# Table of gap between filled and empty levels and outward shift of the neighbours for point defects in crystals that contain selenium

The table below lists the gap between filled and empty levels and outward shift of the neighbours of 14 point defects in crystals that contain selenium, as calculated with rVV10 in the unnamed plane-wave code.

```
crystal	crystal structure	defect	gap between filled and empty levels (eV)	mean outward shift of neighbours (Å)
WTeSe	P6_3mc	W-on-Te antisite, cell of 24 atoms	0.00	-0.233
WMo3Te4Se4	Imm2	Mo-on-Te antisite (next to 3 Mo), cell of 24 atoms	0.00	-0.158
W4Te3Se5	Pm	Se vacancy (site 4 of 5), cell of 23 atoms	0.48	-0.107
Bi2Sb2Te3Se3	R3m	Se vacancy (site 2 of 3), cell of 29 atoms	0.23	-0.098
Al4TeSeS2	P3m1	S-on-Te antisite, cell of 72 atoms	0.90	-0.095
Ge3SnTeSe3	Pm	Ge-on-Te antisite, cell of 32 atoms	0.06	-0.083
W4Se7S	Pm	Se vacancy (site 3 of 7), cell of 23 atoms	0.38	-0.077
WMoTe2Se2	P-6m2	Se vacancy, cell of 23 atoms	0.27	-0.070
W4Te7Se	Cm	Se-on-Te antisite (site 3 of 7), cell of 24 atoms	0.70	-0.058
WMoSe2S2	Pm	S vacancy (site 2 of 4), cell of 23 atoms	0.43	-0.055
W2Mo2Se5S3	P3m1	Se vacancy (site 1 of 5), cell of 35 atoms	0.02	-0.021
Hf5Se9S	P3m1	Se-on-S antisite, cell of 60 atoms	0.43	0.037
GeSb2Se4	R3m	Se vacancy (site 1 of 4), cell of 27 atoms	0.00	0.200
Ge2Sb4Te7Se	Cm	Se-on-Ge antisite (site 2 of 2), cell of 28 atoms	0.16	0.254
```

The outward shift of the neighbours ranges from -0.233 Å for the W-on-Te antisite in WTeSe to 0.254 Å for the Se-on-Ge antisite in Ge2Sb4Te7Se. No clear connection between the outward shift of the neighbours and the gap between filled and empty levels can be seen among these crystals. The 3 crystals that contain germanium have a mean outward shift of the neighbours of 0.124 Å, while the others have one of -0.085 Å.